### Effective hole mass and band gap of crystals of space group Pm: calculated values

For 11 crystals of space group Pm, I calculated the effective hole mass and band gap with r2SCAN+rVV10 in VASP. The results are in the table below. For the structures themselves, I relied on an earlier relaxation with rev-vdW-DF2. The mean atomic mass in the table is not a result of the calculations. It follows directly from the formula.

```
crystal,hole mass (mₑ),band gap (eV),mean atomic mass (u)
Sn2BiSb3Te8,0.1,0.30,131
Ge2Bi3SbTe8,0.1,0.55,137
Ge3SnTe2Se2,0.2,0.39,94
Sn4TeSe2S,0.3,0.66,99
Ge3SnSe2S2,0.4,0.93,70
Ge8Se7S,0.4,0.91,73
GeSnPb2S4,0.5,0.97,92
WMoSeS3,0.7,1.03,76
Ge3SnTe2S2,0.8,0.62,82
Ge3SnTeSeS2,0.9,0.46,76
Cr3WO12,2.1,1.25,33
```

Crystals with a higher mean atomic mass tend, on the whole, to have a smaller effective hole mass. This does not hold for Ge3SnTe2S2 and Ge3SnSe2S2. The mean atomic mass of Ge3SnTe2S2 is higher, at 82 u against 70 u, but its effective hole mass is larger, at 0.8 mₑ against 0.4 mₑ.